**Properties of sheets that contain sulfur: in-plane Young's modulus and mean nearest-neighbour distance**

Listed here are 6 sheets that contain sulfur together with their in-plane Young's modulus and mean nearest-neighbour distance. All values were obtained from PET-OMAD-S calculations carried out in UPET.

| crystal | in-plane Young's modulus (N/m) | mean nearest-neighbour distance (Å) |
|---|---|---|
| Ga2SeS | 70.70 | 2.3961 |
| Nb2SeS3 | 64.82 | 2.4813 |
| PtS2 | 66.28 | 2.3736 |
| GaIn3Te2SeS | 45.23 | 2.5765 |
| Zr3SeS5 | 66.22 | 2.5533 |
| NbWS4 | 93.33 | 2.4142 |

The largest mean nearest-neighbour distance belongs to GaIn3Te2SeS (2.5765 Å), the smallest to PtS2 (2.3736 Å). In most cases, a crystal with a higher in-plane Young's modulus than another has the smaller mean nearest-neighbour distance of the two. The tendency does not hold for NbWS4 and PtS2: NbWS4 has the higher in-plane Young's modulus of the two, 93.33 N/m against 66.28 N/m, but its mean nearest-neighbour distance, 2.4142 Å, is larger than that of PtS2, 2.3736 Å.